Calculated elastic constant C11, volume per atom and shear modulus of crystals of four elements

The table below gives the elastic constant C11, volume per atom and shear modulus for 9 crystals of four elements. All values were obtained from PBEsol calculations carried out in VASP.

| crystal | structure | C11 (GPa) | volume per atom (Å³) | shear modulus (GPa) |
|---|---|---|---|---|
| HgPb2TeS2 | P3m1 | 64.7 | 30.11 | 7 |
| In4SbAs2P | R3m | 89.2 | 29.05 | 24 |
| BaNa2IN | P4/mmm | 53.8 | 25.95 | 22 |
| AlGa3Sb2As2 | P-4m2 | 111.0 | 25.75 | 34 |
| MgHg2AsP | P3m1 | 84.5 | 21.41 | 15 |
| Ba2HfPbO6 | I4/m | 236.5 | 14.84 | 47 |
| YFeNiSi2 | I-4m2 | 258.1 | 14.41 | 97 |
| LuYCo6B4 | P6/mmm | 417.3 | 10.40 | 134 |
| Ca2SiGeO6 | Fm-3m | 358.6 | 9.77 | 141 |

In general, the shear modulus decreases as the volume per atom increases, so that a larger volume per atom mostly goes with a lower shear modulus. Comparing In4SbAs2P and MgHg2AsP shows a deviation from this behaviour, since In4SbAs2P combines a larger volume per atom (29.05 Å³ against 21.41 Å³) with a shear modulus that is higher (24 GPa against 15 GPa). Of all entries, the volume per atom is largest for HgPb2TeS2, at 30.11 Å³, and smallest for Ca2SiGeO6, at 9.77 Å³. Averaged over the 3 crystals that contain arsenic, the volume per atom is 25.40 Å³, against 17.58 Å³ for the others.